Comparing elastic constant C44, mean nearest-neighbour distance and elastic constant C33 across crystals of four elements

For 9 crystals of four elements, the elastic constant C44, mean nearest-neighbour distance and elastic constant C33 were calculated with MACE-MPA-0. The calculations were done in MACE. The table shows the results.

```
crystal             C44 (GPa)  mean nearest-neighbour distance (Å)  C33 (GPa)
LaScAl2O6 (P-3m1)       121.3                                1.945        259
Sr2HfMnO6 (P4/mmm)       85.5                                2.127        299
Mn6Zn2BN (P4/mmm)        71.0                                2.074        263
TiTa2SiC4 (P3m1)         49.5                                1.991        266
La2GaInO6 (R3)           39.7                                2.135        164
La2AgIrSb2 (R3m)         21.4                                2.799         67
Mg2Zn3Se4S (R3m)         18.2                                2.474         97
Li4Au2SnPb (R3m)         18.0                                2.813         93
Mg2SnPBr3 (P4/mmm)       14.5                                2.825         55
```

The mean nearest-neighbour distance and the elastic constant C44 seem to move in opposite directions. There may be exceptions to this. Comparing Sr2HfMnO6 and TiTa2SiC4 shows an exception. The mean nearest-neighbour distance is larger for Sr2HfMnO6 (2.127 Å) than for TiTa2SiC4 (1.991 Å). The elastic constant C44, however, is higher for Sr2HfMnO6 (85.5 GPa) than for TiTa2SiC4 (49.5 GPa). Compare Sr2HfMnO6 and La2GaInO6. Their mean nearest-neighbour distance is almost the same, 2.127 Å and 2.135 Å. Their elastic constant C44 is not, with 85.5 GPa for Sr2HfMnO6 and 39.7 GPa for La2GaInO6.